The change in volume per atom and distance to the site's neighbours in this table come from PBEsol calculations in Quantum ESPRESSO and cover 12 point defects in crystals that contain zinc.

```
crystal     crystal structure                                           defect  change in volume (%)  mean distance to neighbours (Å)
MgZnAl4O8               F-43m                       Pb-doped, cell of 28 atoms                 6.518                            2.252
Zn3HgSe2S2               Amm2                                           25% Sb                 4.341                            2.554
ZnSiN2                    R3m  25% C, −1.2% biaxial strain in the (0001) plane                 2.335                            1.783
ZnPtF6                    R-3                       Mn-doped, cell of 32 atoms                 2.086                            2.003
MgZn5S6                  P3m1                                         6.67% Ga                 1.316                            2.453
ZnCdSe2                  P3m1                                         5.56% Cl                 1.235                            2.688
ZnS                    P6_3mc                       As-doped, cell of 32 atoms                 1.039                            2.388
MgZn7O8                  P3m1                       Fe-doped, cell of 48 atoms                 0.278                            1.952
ZnHgSe2                   R3m   25% Ga, −1% biaxial strain in the (0001) plane                −0.186                            2.509
Y4ZnP4O                 P-43m                        F-doped, cell of 40 atoms                −0.229                            2.324
ZnHgSeS                  P3m1                       As-doped, cell of 36 atoms                −0.276                            2.400
ZnHgO2                    R3m                                          7.14% N                −0.426                            1.997
```

The largest change in volume per atom in the table belongs to Pb-doped MgZnAl4O8 (6.518 %), the smallest to ZnHgO2 with 7.14% N (−0.426 %). In this set, change in volume per atom and distance to the site's neighbours do not seem to be related in any clear way.